Using MACE with MACE-MPA-0, we computed the volume per atom and density for a set of 7 crystals that contain zirconium, listed in the table that follows. Mean atomic masses are included for reference. They come from the formulas, not from the calculations.

```
crystal      structure  mean atomic mass (u)  volume per atom (Å³)  density (g/cm³)
ZrHfSiO6            P2                    44                21.192              3.4
ZrC                R3m                    52                15.982              5.4
La2Zr3ZnO10      I-4m2                    49                14.710              5.5
Zr2TiNbO8        P-4m2                    38                11.178              5.6
ZrHfSiGeO8          Cm                    42                12.104              5.7
ZrNbO4          P4/mmm                    41                10.990              6.2
Zr3C2N          P6_322                    52                12.732              6.8
```

There is a general tendency for a higher density to come with a smaller volume per atom, with some exceptions. An exception to this trend shows up with Zr3C2N and Zr2TiNbO8. Although Zr3C2N has the higher density of the two (6.8 g/cm³ against 5.6 g/cm³), its volume per atom is larger, at 12.732 Å³ against 11.178 Å³. Why is Zr3C2N denser than Zr2TiNbO8 when its volume per atom is larger? Its atoms are heavier on average (52 u against 38 u), and that outweighs the extra volume. At the top of the range, the volume per atom of ZrHfSiO6 is largest, at 21.192 Å³. At the bottom sits ZrNbO4, with 10.990 Å³.